# Band gap and effective hole mass of crystals that contain lithium

We calculated the band gap and effective hole mass of 6 crystals that contain lithium with optB88-vdW, using VASP. The table collects the results. Before these calculations, the structures had been relaxed with PBEsol. The mean atomic mass is read off the formula. It is not an output of the calculations.

| crystal | band gap (eV) | mean atomic mass (u) | hole mass (mₑ) |
|---|---|---|---|
| CsLiTe (P4/nmm) | 2.3 | 89.15 | 0.7 |
| NaLiTe (P4/nmm) | 2.4 | 52.51 | 0.5 |
| Li4TaNb2BiO12 (R3) | 2.0 | 39.77 | 2.6 |
| LiCrS2 (C2/m) | 0.8 | 30.76 | 1.6 |
| Li4SiCS6 (C2) | 1.1 | 21.68 | 1.0 |
| Li3AsO4 (Pmn2_1) | 4.2 | 19.97 | 2.9 |

The effective hole mass ranges from 0.5 mₑ for NaLiTe up to 2.9 mₑ for Li3AsO4. Crystals with a larger effective hole mass mostly have a lower mean atomic mass. Li4TaNb2BiO12 and Li4SiCS6 go against this. Li4TaNb2BiO12 has the larger effective hole mass, 2.6 mₑ to 1.0 mₑ, while its mean atomic mass of 39.77 u is higher than the 21.68 u of Li4SiCS6.